## Computed change in volume per atom and distance to the site's neighbours of iron-doped crystals

Listed below are the change in volume per atom and distance to the site's neighbours of 9 iron-doped crystals. The values were calculated with UPET at the PET-OMat-S level.

| crystal | crystal structure | defect | change in volume (%) | mean distance to neighbours (Å) |
|---|---|---|---|---|
| Ag | fcc | Fe-doped, cell of 27 atoms | -0.933 | 2.89 |
| TaNbAl6 | P4/mmm | Fe-doped, cell of 32 atoms | -0.439 | 2.80 |
| MnAl | P4/mmm | Fe-doped, cell of 32 atoms | -0.365 | 2.65 |
| Pt2SiGe | Pmc2_1 | Fe-doped, cell of 32 atoms | -1.592 | 2.65 |
| Ni | fcc | Fe-doped, cell of 27 atoms | 0.266 | 2.47 |
| Co3NiSi4 | P4/mmm | Fe-doped, cell of 32 atoms | 0.092 | 2.43 |
| CoPdIr2Si8 | Cmmm | Fe-doped, cell of 24 atoms | -2.187 | 2.33 |
| Co3NiSi8 | Pm-3m | Fe-doped, cell of 24 atoms | 0.269 | 2.31 |
| CdGeP2 | I-42d | Fe-doped, cell of 32 atoms | -1.336 | 2.19 |

- For the crystals considered here, distance to the site's neighbours and change in volume per atom vary largely independently of each other.
- Although the distances to the site's neighbours of Fe-doped CoPdIr2Si8 and Fe-doped Co3NiSi8 are almost equal, at 2.33 Å and 2.31 Å, their changes in volume per atom differ markedly, at -2.187 % and 0.269 %.
- The upper end of the distance to the site's neighbours range is occupied by Fe-doped Ag (2.89 Å) and the lower end by Fe-doped CdGeP2 (2.19 Å).